**Calculated change in volume per atom and distance to the site's neighbours of point defects in crystals that contain tin**

The table lists the change in volume per atom and distance to the site's neighbours of 13 point defects in crystals that contain tin. All values were calculated with GFN1-xTB in tblite 0.8.0.

| crystal | crystal structure | defect | change in volume (%) | mean distance to neighbours (Å) |
|---|---|---|---|---|
| Ge7Sn | I-42m | As-doped, cell of 32 atoms | −1.03 | 2.583 |
| SiGe2Sn3 | P3m1 | 25% P | −1.95 | 2.533 |
| Si2Sn | C2/m | 25% As | −3.10 | 2.656 |
| SiGeSn2 | Pmm2 | 25% As, +0.5% biaxial strain in the (001) plane | −4.01 | 2.564 |
| Ge5Sn3 | Pm | 16.7% Sb | 0.46 | 2.699 |
| Si4Ge7Sn | P3m1 | P-doped, cell of 36 atoms | −0.16 | 2.501 |
| Si2Ge5Sn | P3m1 | Tl-doped, cell of 32 atoms | 0.56 | 2.729 |
| Si3Sn | P-4m2 | Bi-doped, cell of 32 atoms | 0.45 | 2.679 |
| Ge4Sn | C2/m | 6.25% P | −0.95 | 2.509 |
| Si3GeSn | Cm | Bi-doped, cell of 30 atoms | 0.50 | 2.675 |
| Si7Sn | P-43m | Bi-doped, cell of 32 atoms | 1.69 | 2.690 |
| Si5Sn2Pb | Cm | P-doped, cell of 32 atoms | −2.19 | 2.426 |
| GeSn | I-4m2 | 6.25% As, +1.5% biaxial strain in the (001) plane | 0.20 | 2.679 |

In this table, the distance to the site's neighbours of Tl-doped Si2Ge5Sn is the largest, at 2.729 Å. That of P-doped Si5Sn2Pb is the smallest, at 2.426 Å. In most cases, a larger distance to the site's neighbours comes with a larger change in volume per atom. An exception is Si2Sn with 25% As. Its distance to the site's neighbours of 2.656 Å is larger than the 2.501 Å of P-doped Si4Ge7Sn. Its change in volume per atom of −3.10 % is smaller than the −0.16 % of P-doped Si4Ge7Sn.